**Calculated net spin moment per atom and c-axis Drude plasma energy of crystals that contain titanium**

This section turns to 12 crystals that contain titanium, whose net spin moment per atom and c-axis Drude plasma energy were computed with PBE as implemented in VASP and are listed in the table that follows.

| crystal | structure | net moment per atom (μB) | c-axis Drude plasma energy (eV) |
|---|---|---|---|
| TiCrCN | P4/mmm | 0.59 | 5.69 |
| TiCrCN | R3m | 0.49 | 5.28 |
| TiCu | P4/mmm | 0.46 | 5.45 |
| TiTaCoRu | P4mm | 0.39 | 3.92 |
| Ti2CrN3 | P-3m1 | 0.37 | 5.23 |
| TiAlP2 | P-4m2 | 0.22 | 2.21 |
| NaTiS2 | R-3m | 0.19 | 0.87 |
| TiAlCoAg | P4mm | 0.18 | 3.32 |
| TiGa2 | P6/mmm | 0.15 | 4.60 |
| Ti2AlCo | R3m | 0.06 | 2.28 |
| TiCoCuPd | P4mm | 0.04 | 2.80 |
| TiCoNiAg | P4mm | 0.04 | 2.65 |

- As a rough tendency, rather than a strict rule, the net spin moment per atom is larger for those crystals whose c-axis Drude plasma energy is higher.
- TiCoCuPd runs against this tendency: its c-axis Drude plasma energy of 2.80 eV is higher than that of NaTiS2 (0.87 eV), yet its net spin moment per atom, 0.04 μB, is smaller than the 0.19 μB found for NaTiS2.
- Of all the crystals listed, TiCrCN (P4/mmm) shows the highest c-axis Drude plasma energy (5.69 eV), while the lowest c-axis Drude plasma energy belongs to NaTiS2 (0.87 eV).
- For the 3 crystals that contain chromium, the c-axis Drude plasma energy averages 5.40 eV, whereas for the remaining crystals it averages 3.12 eV.